I ran 15 crystals of space group R-3m through UPET 0.3.1 at the PET-OMat-S+D3(BJ) level. The table gives their mean nearest-neighbour distance, formation energy and shear modulus.

| crystal | mean nearest-neighbour distance (Å) | formation energy (eV/atom) | shear modulus (GPa) |
|---|---|---|---|
| Cs4MnAs2Cl12 | 2.672 | -1.664 | 10.1 |
| Zn3CdCl8 | 2.494 | -1.331 | 11.1 |
| Sb2Te3 | 3.033 | -0.128 | 15.2 |
| MgCl2 | 2.503 | -2.154 | 15.6 |
| Bi3SbTe6 | 3.069 | -0.199 | 17.0 |
| Bi2TeS2 | 2.849 | -0.329 | 18.9 |
| PbBi6Se10 | 2.921 | -0.415 | 20.0 |
| As2Te2Se | 2.801 | -0.073 | 23.6 |
| Li2HCl | 2.261 | -1.195 | 23.9 |
| InP | 2.386 | -0.109 | 29.6 |
| AlP | 2.294 | -0.303 | 42.1 |
| GaP | 2.287 | -0.271 | 48.1 |
| Hf3Si3N8 | 1.970 | -1.210 | 79.5 |
| MgPbN2 | 2.300 | 0.057 | 92.1 |
| Sc3In2N5 | 2.268 | -1.204 | 114.4 |

- The mean nearest-neighbour distance ranges from 1.970 Å for Hf3Si3N8 to 3.069 Å for Bi3SbTe6.
- Crystals with a larger mean nearest-neighbour distance mostly have a lower shear modulus. It's a tendency, not a rule.
- PbBi6Se10 and Zn3CdCl8 go against this. PbBi6Se10 has the larger mean nearest-neighbour distance of the two (2.921 Å against 2.494 Å), but its shear modulus is higher: 20.0 GPa against 11.1 GPa.
- Look at AlP 2.294 Å, GaP 2.287 Å, InP 2.386 Å. One element goes down its group, but the mean nearest-neighbour distance doesn't move in one direction.